### Calculated effective hole mass, minimum direct gap and volume per atom for crystals that contain tin

Here are effective hole mass, minimum direct gap and volume per atom for 14 crystals that contain tin. Every value was calculated with PBE+D3(BJ), using VASP 6.6.1.

```
crystal,hole mass (mₑ),minimum direct gap (eV),volume per atom (Å³)
Zr2PtSnS8 (C2/m),0.523,0.922,21.1
SnO (Cmc2_1),0.910,1.523,17.5
Hf2PtSnS8 (P2/m),0.638,0.737,21.0
PtSnSeS3 (Pm),0.396,0.878,20.8
CaZnSn2O4 (I4mm),1.382,1.799,17.6
ZnSnS3 (P3m1),0.407,0.934,22.2
CdSnO2 (P4/nmm),0.800,1.317,16.2
ZrSn3Se6S2 (P3m1),0.570,0.853,24.6
HfSnS4 (P-3m1),0.724,1.613,22.0
MgSnO2 (P4/nmm),0.711,1.740,14.4
SnPbP2 (R3m),0.405,0.729,30.5
SnPN3 (Amm2),0.887,1.448,13.8
HfSnSe4 (C2/m),0.351,0.726,25.1
SnC (zinc blende),0.163,0.712,16.2
```

In general, a larger effective hole mass comes with a larger minimum direct gap in this table. Hf2PtSnS8 goes against this: its effective hole mass is larger than that of ZnSnS3 (0.638 mₑ against 0.407 mₑ), yet its minimum direct gap is smaller, 0.737 eV against 0.934 eV.